So we have 11 films that contain yttrium. For each, the table shows the minimum direct gap, ionisation energy and electron affinity, calculated with LDA. The code was CP2K. One thing to know: the crystal structures came from an earlier relaxation with PBEsol.

| crystal | crystal structure | film | minimum direct gap (eV) | ionisation energy (eV) | electron affinity (eV) |
|---|---|---|---|---|---|
| YScAlN3(11-20) | P3m1 | 4.8 Å | 0.59 | 3.740 | 3.17 |
| YGa2InN4(010) | – | 12 Å, Y at the surface | 0.70 | 3.344 | 2.64 |
| YAlN2(11-20) | R-3m | 9.6 Å | 1.53 | 3.575 | 2.26 |
| YAlO3(11-20) | R-3c | 10.5 Å | 4.04 | 6.913 | 2.88 |
| YN(110) | rock salt | 3.4 Å | 0.85 | 3.020 | 2.17 |
| Y2ScAlO6(11-20) | R-3 | 10.9 Å | 3.73 | 6.359 | 2.71 |
| La2YCu3O6(110) | C2/m | 10.8 Å | 2.31 | 4.212 | 1.90 |
| Y2O3(0001) | R-3c | 14.9 Å | 2.60 | 3.803 | 1.30 |
| LaYSc2O6(010) | Cm | 5.2 Å | 2.98 | 4.644 | 1.82 |
| YScO3(11-20) | R3c | 8.3 Å | 3.53 | 6.280 | 2.75 |
| YAl2N3(110) | Cmc2_1 | 15.0 Å | 2.17 | 4.047 | 1.87 |

For the minimum direct gap, the two ends are YAlO3(11-20) at 4.04 eV and YScAlN3(11-20) at 0.59 eV. Put the ionisation energy next to the minimum direct gap. Mostly, when one goes up, so does the other. But look at YScAlN3(11-20) and YN(110). YScAlN3(11-20) has the higher ionisation energy, 3.740 eV against 3.020 eV. Yet its minimum direct gap is smaller: 0.59 eV against 0.85 eV. Mean minimum direct gap: 3.20 eV for the 6 crystals that contain oxygen, 1.17 eV for the others.